I calculated the change in volume per atom and maximum gap near the Fermi level of 20 point defects in crystals that contain aluminium with r2SCAN in VASP 6.6.1 and list the results in the table below.

```
crystal      crystal structure                      defect  change in volume (%)  max. gap near the Fermi level (eV)
TaNb3Al4O16               Immm  Sc-doped, cell of 24 atoms                  3.81                               2.199
Sc3AlN4                   Cmmm   C-doped, cell of 32 atoms                  0.78                               0.295
Ga3AlAs4                  Pmm2  Si-doped, cell of 32 atoms                  0.22                               1.229
Al3As2P                     Cm  Mg-doped, cell of 36 atoms                  0.92                               1.797
AlGa2AsP2                 P3m1  Te-doped, cell of 24 atoms                  3.74                               1.408
GaAlN2                      Cm                    12.5% Si                 −0.16                               3.404
InAlN2                    P3m1                     5.56% C                  0.52                               0.817
AlGa3Sb4                  Pmm2  Te-doped, cell of 32 atoms                  1.25                               0.566
AlInP2                   P-4m2  Si-doped, cell of 32 atoms                 −0.66                               1.369
Al4As3P                  P-43m  Ni-doped, cell of 32 atoms                 −0.86                               0.822
Al2Ga4As3P3               P3m1  Si-doped, cell of 36 atoms                  0.47                               1.249
GaAlAs2                   P3m1   C-doped, cell of 36 atoms                 −3.61                               1.398
AlGaIn2P4                P-4m2                      25% Sn                  0.93                               1.448
ScAl3N4                     Cm  Hf-doped, cell of 32 atoms                  0.55                               3.135
AlIn2As3                  P3m1  Se-doped, cell of 48 atoms                  0.90                               0.530
Al5SbAs3P                  R3m  Sn-doped, cell of 40 atoms                  1.26                               0.688
TaAlPb2O6                 Pmm2                     8.33% F                  1.42                               2.180
Al5InSb6                    Pm                    16.7% Sn                  0.25                               0.781
AlCuO2                P6_3/mmc   S-doped, cell of 32 atoms                  4.64                               2.211
AlIn3O6                     R3                    8.33% Ge                 −0.94                               2.271
```

- Sorting the crystals by change in volume per atom reveals no clear pattern in the maximum gap near the Fermi level.
- Of all entries, GaAlN2 with 12.5% Si has the largest maximum gap near the Fermi level (3.404 eV) and C-doped Sc3AlN4 the smallest (0.295 eV).
- I find a mean maximum gap near the Fermi level of 0.678 eV for the 3 crystals that contain antimony, and of 1.633 eV for all others.